Values of change in volume per atom and distance to the site's neighbours are given for 13 point defects in crystals that contain cadmium. All were calculated with MACE-MPA-0 in MACE.

\begin{tabular}{lrrrr}
\hline
crystal & crystal structure & defect & change in volume (\%) & mean distance to neighbours (Å) \\
\hline
ZnCdPt2 & P4/mmm & In-doped, cell of 32 atoms & 0.1 & 2.9210 \\
MgCd2Se3 & P3m1 & Cl-doped, cell of 36 atoms & 0.1 & 2.8431 \\
CdO & rock salt & Li-doped, cell of 32 atoms & -1.5 & 2.3848 \\
Sc2CdS4 & I-4 & Zn-doped, cell of 35 atoms & 0.1 & 2.3865 \\
BaCaCd4Sb4 & P2/m & 25\% Ga & -1.4 & 3.1134 \\
CaCdPb & P-62m & 16.7\% Sc & -2.4 & 3.6064 \\
CdSiAs2 & I-42d & Ag-doped, cell of 32 atoms & -0.3 & 2.5941 \\
Mn3Cd2O8 & P6\_3mc & F-doped, cell of 26 atoms & 1.2 & 2.1745 \\
CdTe & wurtzite & 12.5\% Mn, +1.6\% biaxial strain in the (0001) plane & -0.7 & 2.7670 \\
Al7Cd & P2/m & 2.38\% Zn & -0.1 & 2.8778 \\
CdSO4 & Pmn2\_1 & N-doped, cell of 24 atoms & -0.3 & 1.5478 \\
ZnCdTe2 & P3m1 & Bi-doped, cell of 36 atoms & 1.2 & 3.0470 \\
CdCu2SiS4 & Pmn2\_1 & As-doped, cell of 32 atoms & 0.9 & 2.4157 \\
\hline
\end{tabular}

- The largest distance to the site's neighbours in the table belongs to CaCdPb with 16.7% Sc (3.6064 Å), the smallest distance to the site's neighbours to N-doped CdSO4 (1.5478 Å).
- In this set, the change in volume per atom shows no clear dependence on the distance to the site's neighbours.
- Averaged over the 3 crystals that contain oxygen, the distance to the site's neighbours is 2.0357 Å. Over the others it is 2.8572 Å.
- For Li-doped CdO and Zn-doped Sc2CdS4, the distance to the site's neighbours is 2.3848 Å and 2.3865 Å respectively, nearly the same, whereas the change in volume per atom is -1.5 % and 0.1 %.